The Young's modulus, bulk modulus and mean nearest-neighbour distance below were calculated for 13 crystals of space group P1 with MACE-MPA-0, using MACE 0.3.16. Unlike the other columns, mean atomic mass is taken from the formula rather than calculated. Not all of these crystals are necessarily makeable, which these calculations cannot show. Some exist only on paper.

\begin{tabular}{lrrrr}
\hline
crystal & mean atomic mass (u) & Young's modulus (GPa) & bulk modulus (GPa) & mean nearest-neighbour distance (Å) \\
\hline
Si3CO8 & 18.7 & 71.5 & 46.33 & 1.531 \\
Na7AgB4O10 & 21.5 & 55.6 & 50.05 & 1.741 \\
TiSiGeSnO8 & 32.9 & 31.9 & 16.80 & 1.731 \\
YInSiGeO7 & 37.9 & 134.8 & 126.25 & 1.788 \\
CdSiGeSnO7 & 40.3 & 141.2 & 134.44 & 1.774 \\
Si14Ge4SnC & 40.7 & 97.5 & 69.24 & 2.274 \\
MgZnCdO3 & 41.7 & 82.8 & 99.33 & 2.022 \\
Cs4NaLi3Si2O8 & 42.2 & 40.6 & 34.20 & 2.031 \\
LuYNb2O8 & 48.1 & 186.7 & 156.27 & 2.041 \\
Ta2SbAsO8 & 57.2 & 112.0 & 77.05 & 1.921 \\
Sc2TeSeO & 62.5 & 58.5 & 45.95 & 2.440 \\
GaIn3Se3S3 & 74.7 & 40.6 & 61.67 & 2.518 \\
Ta4Nb2CN2 & 105.5 & 283.5 & 279.47 & 2.168 \\
\hline
\end{tabular}

A higher bulk modulus tends to go with a higher Young's modulus. Against this tendency, the bulk modulus of GaIn3Se3S3 exceeds that of Sc2TeSeO (61.67 GPa against 45.95 GPa), while its Young's modulus is lower: 40.6 GPa against 58.5 GPa. The highest Young's modulus belongs to Ta4Nb2CN2 (283.5 GPa), the lowest to TiSiGeSnO8 (31.9 GPa).